## Crystals of space group P2/m that contain carbon compared by mean nearest-neighbour distance and density

The values of mean nearest-neighbour distance and density in this table are calculated, not measured. They come from PBEsol runs in VASP for 9 crystals of space group P2/m that contain carbon. The column of mean atomic mass comes from the formula, not from the calculations.

| crystal | mean nearest-neighbour distance (Å) | mean atomic mass (u) | density (g/cm³) |
|---|---|---|---|
| Zr4CN3 | 2.29 | 52 | 7.221 |
| Hf2TaNbC4 | 2.25 | 85 | 12.216 |
| Hf2TiC3 | 2.24 | 73 | 10.607 |
| Ta8NbWC10 | 2.21 | 92 | 14.059 |
| Nb6CN5 | 2.18 | 53 | 8.355 |
| Ta6CN5 | 2.18 | 97 | 15.241 |
| CsKPtC2 | 2.17 | 78 | 4.964 |
| Si5C | 2.08 | 25 | 2.584 |
| V6CN5 | 2.02 | 32 | 6.298 |

Crystals with a higher mean atomic mass mostly have a higher density as well. The tendency has exceptions. CsKPtC2 and Zr4CN3 do not fit the tendency. The mean atomic mass is 78 u for CsKPtC2 and 52 u for Zr4CN3. The density is 4.964 g/cm³ for CsKPtC2 and 7.221 g/cm³ for Zr4CN3, so the density of CsKPtC2 is lower. Density is mean atomic mass over volume per atom. For CsKPtC2, the heavier atoms are outweighed by the space they occupy. Its volume per atom is 26.167 Å³, against 12.042 Å³ for Zr4CN3. This makes CsKPtC2 the less dense crystal. The highest density here is 15.241 g/cm³, for Ta6CN5. The lowest is 2.584 g/cm³, for Si5C. Averaged over the 3 crystals that contain tantalum, the density is 13.839 g/cm³. Averaged over all others, it is 6.671 g/cm³.

Not every crystal here is known to be makeable. Some of them exist only as calculations.